Calculated density and volume per atom of crystals of space group Pnma

The table below lists the density and volume per atom of 9 crystals of space group Pnma, calculated at the PET-OMat-S level with UPET 0.3.1.

```
crystal  density (g/cm³)  volume per atom (Å³)
NbMnP               7.50                13.195
MnSeO3              4.68                12.899
BaI2                4.88                44.361
CaZrO3              4.21                14.158
MoGe2               8.27                16.137
FeSb2S4             4.97                20.412
Li2S                1.76                14.438
Fe3C                7.90                 9.433
HfPtSi             13.72                16.199
```

- For volume per atom, the extremes are BaI2 at 44.361 Å³ and Fe3C at 9.433 Å³, the former being the largest and the latter the smallest in the table.
- The density shows no clear dependence on the volume per atom in these results.
- In g/cm³, the density is 1.6605 times the mean atomic mass in u divided by the volume per atom in Å³.
- MoGe2 and HfPtSi are almost level on volume per atom, at 16.137 Å³ and 16.199 Å³, yet the density is 8.27 g/cm³ for the one and 13.72 g/cm³ for the other.